### Films with (100) faces that contain palladium, calculated work function and maximum atomic spin moment

6 films with (100) faces that contain palladium. Columns: work function and maximum atomic spin moment. Values calculated with PBE, run in GPAW 26.7.0.

```
crystal,crystal structure,film,work function (eV),max. spin moment of an atom (μB)
FeCoPd(100),I4mm,7.2 Å,4.2,3.02
Pd2Pt2Ru(100),–,"8 Å, Ru at the surface",4.9,1.11
NiPd2Pt2(100),–,"8 Å, Ni at the surface",5.1,0.96
Ni3Pd2(100),C2/m,11.2 Å,4.8,0.90
Ni3Pd(100),Pmmn,8.4 Å,5.1,0.81
Co2PdRuSi4(100),–,"9 Å, Pd at the surface",4.6,0.50
```

Averaged over the 3 crystals that contain nickel, the work function is 5.0 eV. Over the rest it is 4.6 eV. Checked work function against maximum atomic spin moment: no clear connection in these data.